Using PBEsol as implemented in the unnamed plane-wave code, the maximum gap near the Fermi level and maximum atomic spin moment of 8 point defects in crystals that contain potassium were calculated. The results are shown below.

```
crystal    crystal structure                                      defect  max. gap near the Fermi level (eV)  max. spin moment of an atom (μB)
KNbO3                   Amm2                   N-doped, cell of 40 atoms                               1.267                               0.5
KPH2O4                  Fdd2                  Si-doped, cell of 32 atoms                               5.400                               0.2
KNa2AsO4               I-42m                  Sn-doped, cell of 32 atoms                               3.237                               0.2
CsKAs2F12                P-1                                    16.7% Si                               5.245                               0.2
RbKAs2F12                P-1                  Ge-doped, cell of 32 atoms                               5.253                               0.1
K3NbO8                 I-42m  K vacancy (12-fold site), cell of 23 atoms                               2.641                               0.1
K3TaO8                 I-42m   K vacancy (4-fold site), cell of 23 atoms                               3.386                               0.1
KTaO3       cubic perovskite                 O vacancy, cell of 39 atoms                               1.901                               0.0
```

For the crystals listed, the maximum atomic spin moment and the maximum gap near the Fermi level appear to be unrelated in any clear way. For the 3 crystals in the table that contain arsenic, the mean maximum gap near the Fermi level comes to 4.578 eV. The remaining crystals have a mean of 2.919 eV. At 5.400 eV, the maximum gap near the Fermi level of Si-doped KPH2O4 is the largest listed here. The smallest value, 1.267 eV, is that of N-doped KNbO3.